## Calculated substitution energy and density of states near the Fermi level of point defects in crystals that contain yttrium

For 6 point defects in crystals that contain yttrium, the substitution energy and density of states near the Fermi level were calculated with r2SCAN in VASP. The results follow.

```json
[
  {"crystal": "YSc2N3", "crystal structure": "P-3m1", "defect": "Zr-doped, cell of 24 atoms", "substitution energy (eV)": -0.260, "DOS within 0.4 eV of the Fermi level (states/eV per atom)": 0.09},
  {"crystal": "YZn", "crystal structure": "CsCl type", "defect": "Al-doped, cell of 32 atoms", "substitution energy (eV)": -0.179, "DOS within 0.4 eV of the Fermi level (states/eV per atom)": 0.76},
  {"crystal": "Y5Ir3", "crystal structure": "P4/ncc", "defect": "Zr-doped, cell of 32 atoms", "substitution energy (eV)": -0.092, "DOS within 0.4 eV of the Fermi level (states/eV per atom)": 0.65},
  {"crystal": "YB2C2", "crystal structure": "P4/mbm", "defect": "La-doped, cell of 40 atoms", "substitution energy (eV)": 0.346, "DOS within 0.4 eV of the Fermi level (states/eV per atom)": 0.17},
  {"crystal": "Y2AlSi2", "crystal structure": "Immm", "defect": "Ga-doped, cell of 35 atoms", "substitution energy (eV)": 0.354, "DOS within 0.4 eV of the Fermi level (states/eV per atom)": 0.42},
  {"crystal": "YP", "crystal structure": "rock salt", "defect": "Ba-doped, cell of 32 atoms", "substitution energy (eV)": 3.026, "DOS within 0.4 eV of the Fermi level (states/eV per atom)": 0.14}
]
```

Sorting by substitution energy gives no consistent order in density of states near the Fermi level. The density of states near the Fermi level ranges from 0.09 states/eV per atom for Zr-doped YSc2N3 to 0.76 states/eV per atom for Al-doped YZn.

The defects carry no charge. Atoms removed or added are exchanged with the pure elements.